## Crystals that contain oxygen and their calculated minimum direct gaps

For 7 crystals that contain oxygen, the minimum direct gaps were computed at the r2SCANh level with VASP. The results are collected in the table. Prior to these calculations, all structures were relaxed using PBE. The column of mean atomic masses is taken from the formulas and does not stem from the calculations.

| crystal | structure | mean atomic mass (u) | minimum direct gap (eV) |
|---|---|---|---|
| ZrSiO4 | P-4m2 | 31 | 3.95 |
| ZrTiO4 | P2_1 | 34 | 3.87 |
| ZrO2 | P4_2/mnm | 41 | 4.95 |
| Sr2TiPbO6 | I4/m | 53 | 2.76 |
| TiO2 | Pbcn | 27 | 3.87 |
| Hf3TiO8 | C222 | 59 | 4.33 |
| ScInO3 | P6_3/mmc | 42 | 3.54 |

Among the crystals listed, ZrO2 has the largest minimum direct gap, at 4.95 eV, and Sr2TiPbO6 the smallest, at 2.76 eV. The values in the table give no indication of a clear link between the minimum direct gap and the mean atomic mass. When the 3 crystals that contain zirconium are taken separately, their mean minimum direct gap is 4.26 eV, against 3.62 eV for all others.